This page collects 7 crystals with the rock-salt structure together with their band gaps, which we calculated with PBE+D3 using PySCF. The crystal structures used here had been relaxed beforehand with PBEsol. The mean atomic mass is included for reference and is fixed by the formula, not by any calculation.

```
crystal	band gap (eV)	mean atomic mass (u)
LiI	4.4	66.9
BaS	2.2	84.7
CsBr	4.6	106.4
KBr	4.6	59.5
BaTe	1.4	132.5
LiF	9.2	13.0
LiCl	6.5	21.2
```

The band gap and the mean atomic mass broadly move in opposite directions here, with a larger band gap typically paired with a lower mean atomic mass. One exception to this is CsBr, which has a larger band gap than LiI (4.6 eV against 4.4 eV), yet its mean atomic mass of 106.4 u is higher than the 66.9 u of LiI. Splitting the table helps here: the 3 crystals that contain lithium reach a mean band gap of 6.7 eV, and the remaining ones 3.2 eV. LiF shows the largest band gap in this set, 9.2 eV, and BaTe the smallest, 1.4 eV.